We calculate the band gaps of 18 crystals that contain chlorine with LDA in GPAW and collect the values in the table below. We take the crystal structures from an earlier relaxation with r2SCAN. We obtain the mean atomic mass from the formula, not from the calculations.

| crystal | structure | mean atomic mass (u) | band gap (eV) |
|---|---|---|---|
| PbCl2 | Pnma | 93 | 3.60 |
| Cs2InAgCl2F4 | I4/mmm | 64 | 1.91 |
| Cs2SnPCl | P-6m2 | 90 | 0.00 |
| RbKInCuCl6 | F-43m | 52 | 0.00 |
| PbHCl | P4/nmm | 81 | 1.49 |
| K2AgBiCl6 | Fm-3m | 61 | 1.52 |
| ScP2S4Cl | P4/mmm | 34 | 0.00 |
| K3PCl6 | Fm-3m | 36 | 2.88 |
| Cs2SiCl2F4 | I4/mmm | 49 | 5.12 |
| Cd2PCl | P3m1 | 73 | 0.00 |
| Ba2NCl | R-3m | 81 | 0.94 |
| CsYBr2Cl2 | R3m | 75 | 3.89 |
| Cs2AgAuBr3Cl3 | Fmm2 | 92 | 0.54 |
| SnPbBiSbCl2O4 | Amm2 | 79 | 1.97 |
| Ba2TlPCl2 | P-6m2 | 97 | 0.51 |
| CsTlSnCl6 | F-43m | 74 | 2.36 |
| RbSrCl3 | P4/mbm | 56 | 4.54 |
| CdCl2 | Pnnm | 61 | 2.32 |

Compare Cd2PCl and CsTlSnCl6: similar mean atomic masses (73 u, 74 u), clearly different band gaps (0.00 eV, 2.36 eV). The table reveals no clear link between the mean atomic mass and the band gap. The 5 crystals that contain phosphorus have a mean band gap of 0.68 eV, the others one of 2.32 eV. Such calculations leave open whether all these crystals can be made, and several of them exist only as calculated structures.